Below are calculated values of ionisation energy, electron affinity and minimum direct gap for 8 films that contain oxygen. The calculations used PBE0@PBE in GPAW. Structures were relaxed beforehand with PBEsol.

```
crystal        crystal structure    film  ionisation energy (eV)  electron affinity (eV)  minimum direct gap (eV)
YNbO4(001)                  P2_1  15.8 Å                    5.12                     0.6                      4.7
SrCaO4(100)                 I422   9.7 Å                    5.46                     0.7                      4.8
Y2O3(0001)                  R-3c   7.5 Å                    5.82                     0.8                      5.3
Mg2ZnO3(001)              I4/mmm  12.7 Å                    6.41                     1.6                      5.5
TaAgO3(11-20)               R-3c   8.2 Å                    7.37                     3.1                      4.3
MgZnO2(11-20)               P3m1   8.2 Å                    7.61                     2.9                      4.7
SiGeO4(010)                   Pc  10.2 Å                    9.74                     3.5                      6.3
SiO2(0001)                P3_121   7.3 Å                   10.27                     4.0                      6.3
```

Of all entries, SiO2(0001) shows the largest electron affinity (4.0 eV). The smallest electron affinity belongs to YNbO4(001) (0.6 eV). The electron affinity and the ionisation energy tend to rise together. Some crystals do not follow this. TaAgO3(11-20) and MgZnO2(11-20) do not fit the tendency. The electron affinity is 3.1 eV for TaAgO3(11-20) and 2.9 eV for MgZnO2(11-20). The ionisation energy is 7.37 eV for TaAgO3(11-20) and 7.61 eV for MgZnO2(11-20), so the ionisation energy of TaAgO3(11-20) is lower.